On the outward shift of the neighbours, defect formation energy, maximum shift of a host atom and maximum gap near the Fermi level of point defects in crystals that contain germanium

Using GPAW with LDA, we computed outward shift of the neighbours, defect formation energy, maximum shift of a host atom and maximum gap near the Fermi level for 11 point defects in crystals that contain germanium. The values follow.

```
crystal     crystal structure                                             defect  mean outward shift of neighbours (Å)  defect formation energy (eV)  max. shift of a host atom (Å)  max. gap near the Fermi level (eV)
Si5Ge                    C2/m                       Ge vacancy, cell of 23 atoms                                   0.1                          3.10                           0.79                               0.402
Si5GeN8                    Pm         Si vacancy (site 3 of 5), cell of 27 atoms                                   0.4                         11.23                           0.83                               3.470
Si3Ge3N8                   R3                       Ge vacancy, cell of 27 atoms                                   0.0                          9.07                           0.14                               2.624
SiGeSe2S2                  C2                Ge-on-Si antisite, cell of 30 atoms                                   0.1                          0.81                           0.10                               1.421
SiGeO4                   P2_1          O vacancy (site 4 of 4), cell of 23 atoms                                  -0.3                          4.18                           0.48                               4.352
Ti2Pt2SiGe              P-4m2                Pt-on-Ge antisite, cell of 24 atoms                                   0.1                          2.49                           0.11                               0.212
Si3GeO8                    C2  Ge-on-Si antisite (site 1 of 2), cell of 24 atoms                                   0.1                          3.71                           0.14                               4.441
SiGe3Se4S4                 P1          S vacancy (site 4 of 4), cell of 35 atoms                                  -0.3                          1.40                           0.57                               1.061
Ge4SN4O                    Cm          N vacancy (site 2 of 2), cell of 29 atoms                                  -0.1                          3.07                           0.31                               1.076
SiGe4                    C2/m  Si-on-Ge antisite (site 2 of 4), cell of 30 atoms                                   0.0                          0.06                           0.04                               0.408
GeO2                   P3_221                       Ge vacancy, cell of 26 atoms                                  -0.3                         12.50                           0.67                               1.532
```

Where the maximum shift of a host atom is larger, the defect formation energy is usually higher too. One case against the tendency is the S vacancy in SiGe3Se4S4 versus the Ge vacancy in Si3Ge3N8: maximum shift of a host atom 0.57 Å against 0.14 Å, but defect formation energy 1.40 eV against 9.07 eV, so the defect formation energy of the S vacancy in SiGe3Se4S4 is lower. Values of maximum shift of a host atom run from 0.04 Å (the Si-on-Ge antisite in SiGe4) up to 0.83 Å (the Si vacancy in Si5GeN8). These defects carry no charge, and their energies assume atoms exchanged with the pure elements.